**Band gap, effective hole mass and effective electron mass for a set of crystals of three elements**

For 7 crystals of three elements, the table gives band gap, effective hole mass and effective electron mass. The values come from r2SCAN+rVV10 calculations that I run in VASP. Before these calculations, PBEsol serves to relax the crystal structures. Unlike the other columns, the mean atomic mass follows directly from the formula.

| crystal | band gap (eV) | hole mass (mₑ) | electron mass (mₑ) | mean atomic mass (u) |
|---|---|---|---|---|
| Pb7Bi4Se13 (C2/m) | 0.7 | 0.68 | 0.2 | 138.04 |
| AlGa5As6 (P3m1) | 1.0 | 0.16 | 0.1 | 68.76 |
| ScBN2 (Pmn2_1) | 1.1 | 0.46 | 0.7 | 20.95 |
| Mg4HgTe5 (R3m) | 1.1 | 0.26 | 0.1 | 93.58 |
| Zr3Si3N8 (R3) | 2.9 | 1.53 | 1.1 | 33.57 |
| AlInO3 (R3c) | 3.1 | 2.78 | 0.3 | 37.96 |
| Rb3Ca2Cl7 (I4/mmm) | 5.6 | 2.13 | 0.5 | 48.73 |

The band gap and the effective hole mass mostly go together. A larger band gap usually comes with a larger effective hole mass. Mg4HgTe5 and Pb7Bi4Se13 go against this: Mg4HgTe5 has the larger band gap (1.1 eV against 0.7 eV), yet its effective hole mass is smaller, 0.26 mₑ against 0.68 mₑ. The band gap is largest for Rb3Ca2Cl7, at 5.6 eV, and smallest for Pb7Bi4Se13, at 0.7 eV.